## Films with (001) faces: mean nearest-neighbour distance and surface energy

Below are 9 films with (001) faces, each with its mean nearest-neighbour distance and surface energy as calculated with PET-OMat-S in UPET.

| crystal | crystal structure | film | mean nearest-neighbour distance (Å) | surface energy (J/m²) |
|---|---|---|---|---|
| InN(001) | rock salt | 14.0 Å | 2.336 | 0.7 |
| Cu(001) | fcc | 5.3 Å | 2.532 | 1.6 |
| Te(001) | Pm-3m | 16.0 Å | 3.170 | 0.1 |
| Ti(001) | fcc | 8.2 Å | 2.754 | 1.4 |
| CuSe2(001) | Pa-3 | 12.1 Å | 2.432 | 0.1 |
| CoGe(001) | P2_13 | 9.2 Å | 2.367 | 1.3 |
| Ni3Sn2(001) | Pnma | 8.2 Å | 2.528 | 1.2 |
| Ru(001) | fcc | 9.5 Å | 2.618 | 3.0 |
| GaAs(001) | Pa-3 | 6.9 Å | 2.463 | 0.2 |

No clear link between the surface energy and the mean nearest-neighbour distance shows up in these rows.